**Table of distance to the site's neighbours, change in volume per atom and gap between filled and empty levels for point defects in crystals that contain oxygen**

Unnamed-code calculations at the PBEsol level provide the distance to the site's neighbours, change in volume per atom and gap between filled and empty levels listed here for 9 point defects in crystals that contain oxygen.

```
crystal    crystal structure                      defect  mean distance to neighbours (Å)  change in volume (%)  gap between filled and empty levels (eV)
K2CO3                   C2/c                     12.5% B                             1.37                  0.62                                     0.037
MoO3                  P2_1/c  Si-doped, cell of 32 atoms                             1.75                 -5.95                                     0.000
HfSiO4              I4_1/amd                      25% Re                             1.87                  4.60                                     0.286
InAgSe2O8               C2/m   S-doped, cell of 48 atoms                             2.11                  2.48                                     0.827
SnO2                    Pa-3  As-doped, cell of 24 atoms                             2.26                  9.29                                     0.000
Ba2LaRuO6                P-1  Cl-doped, cell of 40 atoms                             2.38                  1.63                                     0.000
LiNbO3                   R3c                      25% Cu                             2.39                  1.11                                     1.283
Si2N2O                Cmc2_1                      25% Sb                             2.47                  5.19                                     0.100
LuYO2F2                  R3m  Cl-doped, cell of 24 atoms                             2.86                 11.90                                     5.074
```

The table shows a tendency for a larger distance to the site's neighbours to go along with a larger change in volume per atom. Not every pair follows this. For LiNbO3 with 25% Cu, the distance to the site's neighbours is larger than for HfSiO4 with 25% Re (2.39 Å against 1.87 Å), but the change in volume per atom is smaller (1.11 % against 4.60 %). Distance to the site's neighbours ranges from 1.37 Å for K2CO3 with 12.5% B to 2.86 Å for Cl-doped LuYO2F2.